## Mean nearest-neighbour distance and density in crystals that contain zirconium

Using GPAW 26.7.0 and PBEsol, I worked out the mean nearest-neighbour distance and density of 12 crystals that contain zirconium. The results are gathered in the table. The mean atomic mass is not a result of the calculations. I read it off the formula.

```
crystal             mean atomic mass (u)  mean nearest-neighbour distance (Å)  density (g/cm³)
ZrHfH4 (R-3m)                         46                                 2.04             8.65
Sr2ZrTiO6 (P4mm)                      41                                 2.10             5.23
CaZr2SnO6 (P4/mmm)                    44                                 2.21             5.25
Zr2TaC2 (P6_3/mmc)                    77                                 2.23             8.89
ZrNbC2 (P4/nmm)                       52                                 2.23             7.34
ZrSO (P2_13)                          46                                 2.24             5.08
Ba2ZrHfO6 (R-3m)                      64                                 2.26             7.31
ZrNbMo2Si4 (Pmmm)                     61                                 2.57             6.64
ZrHfTi2Si4 (Pmmm)                     60                                 2.63             6.29
ZrVSi2 (Pmmm)                         50                                 2.64             5.46
ZrOs2 (P6_3/mmc)                     157                                 2.69            15.91
ZrTaCu2 (P4mm)                       100                                 2.69            10.56
```

If I sort the table by density, ZrOs2 comes out on top at 15.91 g/cm³ and ZrSO at the bottom at 5.08 g/cm³. Crystals with a higher density mostly turn out to have a higher mean atomic mass as well. ZrHfH4 and ZrHfTi2Si4 break the pattern. With 8.65 g/cm³, ZrHfH4 has the higher density (against 6.29 g/cm³ for ZrHfTi2Si4), while its mean atomic mass of 46 u is lower than the 60 u of ZrHfTi2Si4. The atoms of ZrHfTi2Si4 are heavier on average, yet it is less dense than ZrHfH4. The reason is that they take up more room: 15.763 Å³ per atom against 8.756 Å³. Density is the mean atomic mass divided by the volume per atom, so the extra volume more than cancels the extra mass. Averaging the density gives 5.72 g/cm³ for the 4 crystals that contain oxygen and 8.72 g/cm³ for all the others.